### Results for crystals that contain chlorine: effective hole mass and volume per atom

Each of the 10 crystals that contain chlorine in the table was calculated with r2SCAN+D3(BJ) in GPAW 26.7.0, and the rows give the resulting effective hole mass and volume per atom.

```
crystal	hole mass (mₑ)	volume per atom (Å³)
NaAgCl2 (P4/mmm)	0.692	21.0
Be2BrCl3 (Cm)	3.378	22.8
MgCl2 (R-3m)	1.251	21.9
K2SnI4BrCl (I4mm)	0.822	37.6
GaTeCl (Pnnm)	0.367	28.5
AlCdS2Cl (P2/m)	0.850	22.4
KCl (rock salt)	1.667	29.9
BiTeCl (P6_3mc)	0.799	32.9
K2NaAsCl6 (Fm-3m)	2.221	26.6
Bi2S2ICl (Pmn2_1)	0.963	28.3
```

Between the effective hole mass and the volume per atom, no consistent trend can be seen here. In the volume per atom column, the top value is found for K2SnI4BrCl and the bottom value for NaAgCl2, 37.6 Å³ and 21.0 Å³ respectively. The 3 crystals that contain potassium have a mean volume per atom of 31.4 Å³, the others one of 25.4 Å³.